### Values of Poisson's ratio and band gap for crystals of space group P-31m

This table contains calculated Poisson's ratio and band gap for 7 crystals of space group P-31m. Method: rev-vdW-DF2. Code: VASP 6.6.1.

| crystal | Poisson's ratio | band gap (eV) |
|---|---|---|
| Hf2NbTe6 | 0.21 | 0.0 |
| HfNb2Te6 | 0.22 | 0.0 |
| InGeTe3 | 0.27 | 0.2 |
| InSiTe3 | 0.26 | 0.2 |
| ScSiTe3 | 0.23 | 0.5 |
| ZrPt2S6 | 0.37 | 0.9 |
| Zr2PtS6 | 0.32 | 1.1 |

The Poisson's ratio ranges from 0.21 for Hf2NbTe6 to 0.37 for ZrPt2S6. Crystals with a larger band gap tend to have a higher Poisson's ratio. Counter to this, ScSiTe3 combines a larger band gap than InGeTe3 (0.5 eV against 0.2 eV) with a lower Poisson's ratio (0.23 against 0.27).